**Computed minimum direct gap and effective hole mass of selected crystals of three elements**

Using GLLB-SC in GPAW, I worked out the minimum direct gap and effective hole mass for 10 crystals of three elements, and these calculated values make up the table below. The geometries come from an earlier relaxation with LDA. The mean atomic mass was not calculated but simply worked out from each formula.

```json
[
  {"crystal": "Ge2SiN4", "structure": "P2_1/m", "mean atomic mass (u)": 33, "minimum direct gap (eV)": 5.0, "hole mass (mₑ)": 1.7},
  {"crystal": "Zn2TeSe", "structure": "P3m1", "mean atomic mass (u)": 84, "minimum direct gap (eV)": 1.2, "hole mass (mₑ)": 0.3},
  {"crystal": "ZrSi5N8", "structure": "I-4", "mean atomic mass (u)": 25, "minimum direct gap (eV)": 5.8, "hole mass (mₑ)": 2.4},
  {"crystal": "Ta3VO10", "structure": "Pm", "mean atomic mass (u)": 54, "minimum direct gap (eV)": 3.1, "hole mass (mₑ)": 3.0},
  {"crystal": "HfPtGe", "structure": "half-Heusler", "mean atomic mass (u)": 149, "minimum direct gap (eV)": 1.9, "hole mass (mₑ)": 0.3},
  {"crystal": "Sr2IBr3", "structure": "P-6m2", "mean atomic mass (u)": 90, "minimum direct gap (eV)": 6.9, "hole mass (mₑ)": 3.2},
  {"crystal": "Zn3TeS2", "structure": "P3m1", "mean atomic mass (u)": 65, "minimum direct gap (eV)": 1.0, "hole mass (mₑ)": 0.3},
  {"crystal": "MgZnSe2", "structure": "R3m", "mean atomic mass (u)": 62, "minimum direct gap (eV)": 3.1, "hole mass (mₑ)": 0.4},
  {"crystal": "Si2N2O", "structure": "Cmc2_1", "mean atomic mass (u)": 20, "minimum direct gap (eV)": 8.2, "hole mass (mₑ)": 2.7},
  {"crystal": "Tl2TeCl6", "structure": "Fm-3m", "mean atomic mass (u)": 83, "minimum direct gap (eV)": 3.7, "hole mass (mₑ)": 3.3}
]
```

Si2N2O comes out with the largest minimum direct gap in the table, 8.2 eV, whilst Zn3TeS2 has the smallest minimum direct gap, 1.0 eV. There is a general tendency for the minimum direct gap to be larger where the effective hole mass is larger.

Tl2TeCl6 and Si2N2O are a case where the tendency fails, since Tl2TeCl6 has the larger effective hole mass (3.3 mₑ compared with 2.7 mₑ) but a minimum direct gap that is smaller (3.7 eV compared with 8.2 eV). Likewise, Ta3VO10 has a larger effective hole mass than Ge2SiN4 (3.0 mₑ and 1.7 mₑ respectively), but the minimum direct gap of Ta3VO10 is smaller, with 3.1 eV against 5.0 eV. The mean minimum direct gap is 6.3 eV for the 3 crystals that contain silicon and 3.0 eV for all the others.